The table lists the degree of spin polarisation near the Fermi level and net spin moment per atom of 20 crystals that contain lanthanum. All values were calculated with PBE in FLEUR. Before these calculations, the structures were relaxed with PBEsol.

```
crystal            structure  degree of spin polarisation (%)  net moment per atom (μB)
LaFeO3      cubic perovskite                            64.42                      0.54
LaTiGe                P4/nmm                             5.06                      0.05
La2NiSiO6             P4/mmm                            55.74                      0.05
LaSmSb2Te2              P4mm                            81.90                      0.87
LaGdAu4                F-43m                            13.59                      1.19
LaCeH4                  R-3m                            69.15                      0.15
LaCo5                 P6/mmm                            80.54                      1.14
LaCeH6                  R-3m                            99.13                      0.13
LaSm                  P4/mmm                            68.11                      3.21
CaLa2CrO6                R-3                           100.00                      0.20
La2ScFeO6             P4/mmm                            78.81                      0.23
LaMnAu2               P4/mmm                            22.24                      1.03
LaCoAsO               P4/nmm                            29.90                      0.12
LaGdRu4Si4              Cmmm                             4.05                      0.71
La2TiFeO6              Fm-3m                            97.14                      0.40
LaGdNi4                F-43m                             9.11                      1.18
LaSm                    R-3m                            67.24                      3.21
La2CrNiO6                R-3                           100.00                      0.40
LaSm               CsCl type                            80.18                      3.41
LaFeO3                  R-3c                            63.34                      0.58
```

The degree of spin polarisation near the Fermi level is almost equal for La2ScFeO6 (78.81 %) and LaSm (CsCl type) (80.18 %). The net spin moment per atom, however, is 0.23 μB for La2ScFeO6 and 3.41 μB for LaSm (CsCl type). For these crystals, the degree of spin polarisation near the Fermi level and the net spin moment per atom appear unrelated.